# Calculated band gap, mean nearest-neighbour distance, formation energy and density of crystals that contain caesium

The table lists band gap, mean nearest-neighbour distance, formation energy and density for 13 crystals that contain caesium, calculated with PW91 in SIESTA 5.4.2. Measured band gaps are usually larger than those calculated with PW91.

| crystal | band gap (eV) | mean nearest-neighbour distance (Å) | formation energy (eV/atom) | density (g/cm³) |
|---|---|---|---|---|
| Cs2ZrF6 (P-3m1) | 6.833 | 2.27 | -3.7348 | 4.43 |
| CsRbZrF6 (P3m1) | 6.806 | 2.25 | -3.7166 | 4.18 |
| Cs3CdPb2F9 (P-3m1) | 3.808 | 2.54 | -2.6733 | 5.59 |
| CsCaBr3 (cubic perovskite) | 4.457 | 3.12 | -2.2528 | 3.58 |
| Cs2SrSiO4 (P-3m1) | 0.000 | 2.42 | -1.6367 | 5.14 |
| Cs2Sn2Br3Cl3 (P-4m2) | 0.878 | 3.11 | -1.5392 | 3.62 |
| CsHgCl3 (cubic perovskite) | 0.000 | 2.91 | -1.4744 | 4.68 |
| Cs2HgPdCl6 (I4/mmm) | 0.879 | 2.66 | -1.3714 | 4.17 |
| Cs2HgPdICl5 (I4mm) | 1.038 | 2.71 | -1.3154 | 4.34 |
| CsHgBr3 (cubic perovskite) | 0.000 | 3.08 | -1.2928 | 5.17 |
| Cs2HgPdI3Cl3 (Fmm2) | 0.934 | 2.80 | -1.1997 | 4.62 |
| CsKY2Cd2N4 (I-42m) | 0.256 | 2.48 | -0.5785 | 4.35 |
| Cs4TaBiH12 (P-3m1) | 0.000 | 2.25 | -0.0003 | 4.29 |

No clear trend links the mean nearest-neighbour distance to the density in these crystals. A similar mean nearest-neighbour distance need not mean a similar density. Cs2Sn2Br3Cl3 has 3.11 Å and 3.62 g/cm³, CsHgBr3 has 3.08 Å and 5.17 g/cm³.